This table holds the calculated net spin moment per atom, formation energy and mean nearest-neighbour distance of 6 crystals that contain tin. The calculations were done in VASP 6.6.1 at the PBEsol level. Unlike the other columns, the mean atomic mass is simply worked out from the formula.

| crystal | structure | mean atomic mass (u) | net moment per atom (μB) | formation energy (eV/atom) | mean nearest-neighbour distance (Å) |
|---|---|---|---|---|---|
| V2SiSnO8 | Imm2 | 31.39 | 0.17 | -2.293 | 1.842 |
| CuSnO3 | R3c | 46.05 | 0.20 | -1.208 | 2.036 |
| MnSn2O4 | I4/mmm | 50.91 | 0.00 | -1.324 | 2.052 |
| Mn6GaSnC2 | P4/mmm | 54.21 | 0.70 | -0.149 | 2.056 |
| Co3Sn2IN | R3m | 79.30 | 0.14 | 0.039 | 2.112 |
| CrCoSn2 | P2/m | 87.09 | 0.59 | 0.026 | 2.620 |

Of all crystals here, V2SiSnO8 comes out with the lowest formation energy, -2.293 eV/atom. At the other end is Co3Sn2IN, with 0.039 eV/atom. On the whole, a larger mean nearest-neighbour distance tends to come with a higher formation energy.

This does not hold for MnSn2O4 and CuSnO3. The mean nearest-neighbour distance of MnSn2O4 is larger (2.052 Å against 2.036 Å), but its formation energy of -1.324 eV/atom is lower than the -1.208 eV/atom of CuSnO3. Compare MnSn2O4 and Mn6GaSnC2: with a mean nearest-neighbour distance of 2.052 Å and 2.056 Å, they are very close, yet the formation energy is -1.324 eV/atom for one and -0.149 eV/atom for the other.